Work function and mean nearest-neighbour distance of films with (111) faces from calculation

The table lists the work function and mean nearest-neighbour distance of 13 films with (111) faces, calculated with PBEsol in VASP 6.6.1.

| crystal | crystal structure | film | work function (eV) | mean nearest-neighbour distance (Å) |
|---|---|---|---|---|
| V2Co3Si4(111) | – | 9 Å, V at the surface | 3.346 | 2.293 |
| V(111) | – | 8 Å, V at the surface | 3.829 | 2.382 |
| ScIn3(111) | – | 13 Å, In at the surface | 4.121 | 3.072 |
| Mg2Cd3Ag3(111) | – | 9 Å, Cd at the surface | 4.263 | 2.860 |
| Zr(111) | – | 10 Å, Zr at the surface | 4.359 | 3.047 |
| Be2B(111) | antifluorite | 13.2 Å | 4.476 | 1.953 |
| CdHg2Pd(111) | – | 7 Å, Hg at the surface | 4.516 | 2.854 |
| Rh2P(111) | antifluorite | 12.7 Å | 4.695 | 2.363 |
| Ag3Au(111) | – | 9 Å, Au at the surface | 4.742 | 2.850 |
| Ni3Ge(111) | Cu3Au type | 4.1 Å | 4.979 | 2.436 |
| FePd3(111) | Cu3Au type | 8.8 Å | 5.107 | 2.604 |
| IrSi2(111) | – | 10 Å, Si at the surface | 5.120 | 2.430 |
| Co3Pt(111) | Cu3Au type | 4.2 Å | 5.199 | 2.416 |

- Of the crystals in the table, Co3Pt(111) has the largest work function (5.199 eV) and V2Co3Si4(111) the smallest work function (3.346 eV).
- The work function and the mean nearest-neighbour distance show no clear relation in this set.
- Rh2P(111) and Ag3Au(111) are close in work function (4.695 eV versus 4.742 eV) but differ clearly in mean nearest-neighbour distance (2.363 Å versus 2.850 Å).